### Calculated maximum atomic spin moments of crystals that contain tantalum

The following 20 crystals that contain tantalum are listed with their maximum atomic spin moments, as calculated with r2SCAN in the program VASP. The geometries come from an earlier relaxation with PBE. Unlike the other columns, the mean atomic mass is not calculated but taken from the formula of each crystal.

| crystal | structure | max. spin moment of an atom (μB) | mean atomic mass (u) |
|---|---|---|---|
| TaCoW | P3m1 | 1.56 | 141.2 |
| TaFePb2Se6 | Fm-3m | 3.56 | 112.5 |
| TaCo4W | F-43m | 1.63 | 100.1 |
| TaFe2 | P6_3/mmc | 2.38 | 97.5 |
| TaFePb2O6 | Pmm2 | 4.10 | 74.7 |
| Ta3VCrC5 | R3m | 2.34 | 70.6 |
| TaCrN2 | Imm2 | 1.44 | 65.2 |
| TaCrN2 | Pmm2 | 1.39 | 65.2 |
| TiTaN2 | P-6m2 | 0.70 | 64.2 |
| TaVC2 | P-6m2 | 0.93 | 64.0 |
| Ta3CrO8 | Immm | 3.05 | 60.2 |
| HfTiTa2O8 | Cmm2 | 1.05 | 59.7 |
| Ba3Ti2TaO9 | P4/mmm | 0.38 | 55.5 |
| TaFe6Si6 | P6/mmm | 2.21 | 52.7 |
| LaTaVO6 | P312 | 1.03 | 51.9 |
| TaCrO4 | Cmcm | 2.86 | 49.5 |
| TaVO4 | P-4m2 | 1.86 | 49.3 |
| TaVO4 | Cmmm | 1.83 | 49.3 |
| Ca2TaVO6 | P4/mmm | 1.73 | 40.8 |
| TaV4FeO12 | Cmmm | 3.71 | 35.1 |

No consistent pattern links the mean atomic mass to the maximum atomic spin moment in these data. A similar mean atomic mass does not guarantee a similar maximum atomic spin moment. Ta3CrO8 (60.2 u) and HfTiTa2O8 (59.7 u) are close in mean atomic mass, yet their maximum atomic spin moment is 3.05 μB and 1.05 μB.